### Films that contain carbon: surface energy and mean nearest-neighbour distance

What follows are the calculated surface energy and mean nearest-neighbour distance of 15 films that contain carbon. The method was PBEsol, and the program was the unnamed code.

```
crystal	crystal structure	film	surface energy (J/m²)	mean nearest-neighbour distance (Å)
CsCN(010)	Amm2	8.6 Å	0.133	1.850
HfSiC2(11-20)	R3m	4.9 Å	1.947	1.922
Si3C(11-20)	R3m	8.2 Å	1.040	1.995
Nb2V2CN3(100)	Imm2	4.3 Å	3.188	1.996
TiVC2(110)	P4/mmm	12.6 Å	1.552	2.051
ScTaC2(11-20)	R-3m	6.3 Å	3.301	2.090
HfTaC2(11-20)	R-3m	6.4 Å	3.779	2.111
TiC(001)	rock salt	17.2 Å	1.891	2.115
TaNb3C4(11-20)	R-3m	6.3 Å	3.464	2.115
Nb4CN2(100)	I-4m2	10.9 Å	1.841	2.119
Si5Ge4C(100)	Imm2	5.6 Å	1.074	2.183
Mo3P2C(10-10)	R32	7.8 Å	2.550	2.225
Ta2AlC(11-20)	P6_3/mmc	4.6 Å	2.996	2.265
Ge2SnPb2C(100)	I-4m2	4.2 Å	0.536	2.416
Zr2InC(10-10)	P6_3/mmc	11.5 Å	2.384	2.453
```

Knowing the surface energy of a crystal here says little about its mean nearest-neighbour distance.